## Calculated ionisation energy and band gap of films that contain oxygen

The table below gathers 6 films that contain oxygen and gives their ionisation energy and band gap, all calculated with r2SCAN+D3(BJ)-ATM in the unnamed code. The crystal structures used here had previously been brought to equilibrium with PBEsol.

```
crystal        crystal structure                     film  ionisation energy (eV)  band gap (eV)
Gd2SeO2(0001)                  –  12 Å, Se at the surface                   6.642           1.24
Gd2O3(0001)                    –   12 Å, O at the surface                   6.104           4.18
AlAsN2O(010)                  Cc                    5.8 Å                   6.390           2.22
BaScIO2(100)                Cmcm                    6.0 Å                   6.214           2.68
SnSiO4(100)              P-42_1m                    8.9 Å                   8.006           2.57
TiVO4(100)               P-42_1m                    9.1 Å                   5.773           0.32
```

The ionisation energy spans a range from 5.773 eV for TiVO4(100) up to 8.006 eV for SnSiO4(100). Comparing the band gap with the ionisation energy reveals no obvious pattern among these crystals.